For 17 point defects in crystals that contain oxygen, the table reports the maximum atomic spin moment and maximum gap near the Fermi level. These are calculated values: VASP 6.6.1 was used with rev-vdW-DF2 throughout. Structural relaxation was done beforehand with r2SCAN, and the values here were calculated on those structures.

```json
[
  {"crystal": "La3SO3", "crystal structure": "R-3", "defect": "Sb-doped, cell of 28 atoms", "max. spin moment of an atom (μB)": 0.036, "max. gap near the Fermi level (eV)": 0.45},
  {"crystal": "MgO2", "crystal structure": "Pa-3", "defect": "Na-doped, cell of 48 atoms", "max. spin moment of an atom (μB)": 0.060, "max. gap near the Fermi level (eV)": 3.82},
  {"crystal": "SnPb3O6", "crystal structure": "R-3", "defect": "16.7% In", "max. spin moment of an atom (μB)": 0.092, "max. gap near the Fermi level (eV)": 0.95},
  {"crystal": "CaSnO3", "crystal structure": "R-3", "defect": "12.5% Ga", "max. spin moment of an atom (μB)": 0.098, "max. gap near the Fermi level (eV)": 3.14},
  {"crystal": "Na2O", "crystal structure": "antifluorite", "defect": "Na vacancy, cell of 47 atoms", "max. spin moment of an atom (μB)": 0.107, "max. gap near the Fermi level (eV)": 2.10},
  {"crystal": "Ag3SeNO3", "crystal structure": "R3c", "defect": "P-doped, cell of 32 atoms", "max. spin moment of an atom (μB)": 0.183, "max. gap near the Fermi level (eV)": 0.69},
  {"crystal": "CaGe2O5", "crystal structure": "Pbam", "defect": "Ga-doped, cell of 32 atoms", "max. spin moment of an atom (μB)": 0.187, "max. gap near the Fermi level (eV)": 3.00},
  {"crystal": "Sn2O3", "crystal structure": "–", "defect": "Bi-doped, sheet, cell of 30 atoms", "max. spin moment of an atom (μB)": 0.196, "max. gap near the Fermi level (eV)": 2.11},
  {"crystal": "LuScSi2O7", "crystal structure": "C2", "defect": "Lu interstitial, cell of 34 atoms", "max. spin moment of an atom (μB)": 0.209, "max. gap near the Fermi level (eV)": 3.61},
  {"crystal": "MgZn2O3", "crystal structure": "P3m1", "defect": "Ag-doped, cell of 48 atoms", "max. spin moment of an atom (μB)": 0.275, "max. gap near the Fermi level (eV)": 0.93},
  {"crystal": "ThSiO4", "crystal structure": "I4_1/amd", "defect": "Th vacancy, cell of 35 atoms", "max. spin moment of an atom (μB)": 0.305, "max. gap near the Fermi level (eV)": 4.79},
  {"crystal": "BaZrO3", "crystal structure": "cubic perovskite", "defect": "P-doped, cell of 40 atoms", "max. spin moment of an atom (μB)": 0.305, "max. gap near the Fermi level (eV)": 1.45},
  {"crystal": "HfTiO4", "crystal structure": "P2_1/m", "defect": "N-doped, cell of 24 atoms", "max. spin moment of an atom (μB)": 0.471, "max. gap near the Fermi level (eV)": 2.44},
  {"crystal": "Y2Zr2O7", "crystal structure": "Fd-3m", "defect": "Zr vacancy, cell of 43 atoms", "max. spin moment of an atom (μB)": 0.507, "max. gap near the Fermi level (eV)": 2.22},
  {"crystal": "CaO", "crystal structure": "rock salt", "defect": "Ge-doped, cell of 54 atoms", "max. spin moment of an atom (μB)": 0.680, "max. gap near the Fermi level (eV)": 1.47},
  {"crystal": "LiTaO3", "crystal structure": "R3c", "defect": "Pd-doped, cell of 40 atoms", "max. spin moment of an atom (μB)": 0.728, "max. gap near the Fermi level (eV)": 1.18},
  {"crystal": "BiFeO3", "crystal structure": "R3c", "defect": "Be-doped, cell of 40 atoms", "max. spin moment of an atom (μB)": 3.598, "max. gap near the Fermi level (eV)": 0.43}
]
```

In this table, the maximum atomic spin moment and the maximum gap near the Fermi level show no clear relation to each other. The maximum atomic spin moment ranges from 0.036 μB for Sb-doped La3SO3 to 3.598 μB for Be-doped BiFeO3.